So far, 9 crystals that contain titanium have been calculated with PBE+U in Quantum ESPRESSO 7.5, and their density and volume per atom are listed in the table. Unlike the other columns, the mean atomic mass comes from the formula and not from the calculations.

```
crystal            structure  mean atomic mass (u)  density (g/cm³)  volume per atom (Å³)
TiO2                  P6_222                 26.62              2.2                20.310
SrTiO3      cubic perovskite                 36.70              4.9                12.354
Ti2AgSbO6                 R3                 42.14              5.1                13.851
BaSrTiO4                I4mm                 48.12              5.4                14.911
HfTiGe2O8              I-4m2                 41.63              6.0                11.474
Sr2HfTiO6              Fm-3m                 49.76              6.2                13.242
Ba2TiSnO6               P4mm                 53.72              6.3                14.061
SrTiSnPbO6             F-43m                 55.74              7.0                13.214
PbTiO3      cubic perovskite                 60.61              8.0                12.575
```

The highest density in the table belongs to PbTiO3, at 8.0 g/cm³, and the lowest to TiO2, at 2.2 g/cm³. Looking across the table, mean atomic mass and density tend to rise together, although the trend is not strict. Against this trend, Ti2AgSbO6 has a higher mean atomic mass than HfTiGe2O8 (42.14 u and 41.63 u), but its density of 5.1 g/cm³ is lower than the 6.0 g/cm³ of HfTiGe2O8. Despite heavier atoms, Ti2AgSbO6 is less dense than HfTiGe2O8. Each atom of Ti2AgSbO6 occupies 13.851 Å³, each of HfTiGe2O8 only 11.474 Å³, and with density being mean atomic mass over volume per atom, this explains the result.